## Data set on crystals of space group I-4m2 that contain selenium, with minimum direct gaps

Listed are 8 crystals of space group I-4m2 that contain selenium with their minimum direct gaps, as calculated in GPAW 26.7.0 with HSE06@PBE. Before these calculations, the structures had been relaxed with PBEsol. The mean atomic mass was derived from the formula alone.

```json
[
  {"crystal": "Zn3Te2Se", "minimum direct gap (eV)": 2.0, "mean atomic mass (u)": 88.39},
  {"crystal": "ZnCd2Se3", "minimum direct gap (eV)": 1.6, "mean atomic mass (u)": 87.85},
  {"crystal": "Mg3TeSe2", "minimum direct gap (eV)": 2.9, "mean atomic mass (u)": 59.74},
  {"crystal": "MgZn2Se2S", "minimum direct gap (eV)": 3.0, "mean atomic mass (u)": 57.51},
  {"crystal": "Mg3SeS2", "minimum direct gap (eV)": 4.0, "mean atomic mass (u)": 36.00},
  {"crystal": "ZnCd2SeS2", "minimum direct gap (eV)": 2.0, "mean atomic mass (u)": 72.22},
  {"crystal": "Cd2HgSe2S", "minimum direct gap (eV)": 0.9, "mean atomic mass (u)": 102.57},
  {"crystal": "Mg2HgTe2Se", "minimum direct gap (eV)": 1.6, "mean atomic mass (u)": 97.23}
]
```

A tendency showed between minimum direct gap and mean atomic mass: as one rose, the other mostly fell. Zn3Te2Se and ZnCd2Se3 did not fit the tendency. Zn3Te2Se had the larger minimum direct gap, 2.0 eV against 1.6 eV, and still the higher mean atomic mass, 88.39 u against 87.85 u.